**Crystals that contain tin: band gaps**

Calculated with optB88-vdW in CP2K, the band gaps of 10 crystals that contain tin are set out below. The structures used had previously been relaxed with rVV10. The mean atomic mass requires no calculation, being determined by the formula.

| crystal | structure | band gap (eV) | mean atomic mass (u) |
|---|---|---|---|
| GeSnTe3 | P2_1/c | 0.212 | 114.83 |
| Sn2Te5SeC | P3m1 | 0.000 | 107.38 |
| Ge4Sn4Te9S3 | P1 | 0.326 | 100.50 |
| ScGeSnSbSe5 | P3m1 | 0.563 | 83.66 |
| Pt2Si3Sn2C3 | P3m1 | 0.000 | 74.79 |
| GeSn5C4 | P3m1 | 0.000 | 71.42 |
| SnO | Pnma | 1.590 | 67.35 |
| GeSnS3 | P2_1/c | 1.236 | 57.50 |
| Nb2Si3Sn2C3 | P3m1 | 0.000 | 54.35 |
| Si3Ge2Sn2C3 | P3m1 | 0.000 | 50.30 |

No clear pattern links the band gap to the mean atomic mass in these data. Of the crystals listed, 5 contain carbon. Their mean band gap is 0.000 eV, compared with 0.785 eV for the others.